### Values of ionisation energy, electron affinity and minimum direct gap across films that contain aluminium

This table holds the ionisation energy, electron affinity and minimum direct gap for 9 films that contain aluminium. None of it is measured: the numbers were computed with PBEsol, using VASP. Keep in mind that the geometries were taken from a PBE relaxation done beforehand.

```
crystal          crystal structure    film  ionisation energy (eV)  electron affinity (eV)  minimum direct gap (eV)
AlGaO3(100)                   C2/m  17.9 Å                    7.13                   4.118                    3.072
AlInO3(11-20)                  R3c  10.4 Å                    6.67                   4.969                    1.702
AlCuS2(110)                  I-42d   3.8 Å                    5.96                   3.355                    2.777
AlAgSe2(110)                 I-42d   6.4 Å                    5.89                   4.405                    1.557
Al2PN(11-20)                  P3m1   3.5 Å                    5.73                   3.155                    2.662
InAlSb2(11-20)                P3m1   4.5 Å                    5.23                   3.769                    1.463
AlBiO3(11-20)                  R3c   5.4 Å                    5.17                   2.744                    2.439
AlBPN(11-20)                  P3m1  11.1 Å                    5.00                   3.543                    1.458
AlInSbAs(11-20)                R3m   8.7 Å                    4.95                   4.064                    1.002
```

Of all the entries, AlGaO3(100) has the largest minimum direct gap, at 3.072 eV, and AlInSbAs(11-20) has the smallest, at 1.002 eV. Where the minimum direct gap is larger, the ionisation energy is usually higher too.

For Al2PN(11-20) and AlInO3(11-20) the rule breaks down. The minimum direct gap is 2.662 eV for Al2PN(11-20) and 1.702 eV for AlInO3(11-20), while the ionisation energy is 5.73 eV for Al2PN(11-20) and 6.67 eV for AlInO3(11-20), so the ionisation energy of Al2PN(11-20) is lower. Split the table in two: the 3 crystals that contain indium average 1.389 eV in minimum direct gap, and the rest average 2.328 eV.